Crystals of space group P-6m2: volume per atom, density and density of states near the Fermi level

Below are volume per atom, density and density of states near the Fermi level for 9 crystals of space group P-6m2, as obtained from calculations with r2SCAN in GPAW.

```
crystal,volume per atom (Å³),density (g/cm³),DOS within 0.2 eV of the Fermi level (states/eV per atom)
NbMo3N4,10.189,8.90,0.33
WMo2C3,10.350,11.01,0.18
Ta4NbN5,10.794,13.64,0.03
PtRu7,13.792,13.58,0.84
Zn2PF,16.600,4.52,0.05
Be3InAs2P,17.092,4.48,0.29
Zn2PCl,20.163,4.06,0.12
Zn2PBr,21.921,4.58,0.12
Ca7La,42.513,2.05,1.43
```

The data show a tendency for volume per atom to decrease as density increases: entries with a higher density mostly have a smaller volume per atom. Compared with NbMo3N4, Ta4NbN5 has a higher density (13.64 g/cm³ against 8.90 g/cm³) but a larger volume per atom (10.794 Å³ against 10.189 Å³), contrary to the tendency. Its larger volume per atom would make Ta4NbN5 less dense than NbMo3N4 if the atoms weighed the same. They do not: the mean atomic mass of Ta4NbN5 is 88.7 u, that of NbMo3N4 54.6 u, and this is what makes Ta4NbN5 the denser crystal. The volume per atom ranges from 10.189 Å³ for NbMo3N4 to 42.513 Å³ for Ca7La. Going down the group in Zn2PF 16.600 Å³, Zn2PCl 20.163 Å³, Zn2PBr 21.921 Å³, the volume per atom becomes larger each time.